The band gap and estimated Vickers hardness of crystals of space group C222, as calculated

Below, the band gap and estimated Vickers hardness are listed for 7 crystals of space group C222. These values were obtained from calculations with PBEsol in the unnamed code.

```
crystal	band gap (eV)	estimated Vickers hardness (GPa)
Al5InP6	1.49	6
AlGa3In2As6	0.24	5
Al5InAs6	1.36	6
AlGa2In3Sb6	0.00	4
Al2Ga3InAs6	0.64	6
Ga2InSb3	0.00	4
Al2Ga4As5P	1.05	7
```

Where the band gap is larger, the estimated Vickers hardness is mostly higher too. This does not hold for Al5InP6 and Al2Ga4As5P. The band gap of Al5InP6 is larger (1.49 eV against 1.05 eV), but its estimated Vickers hardness is lower, at 6 GPa against 7 GPa.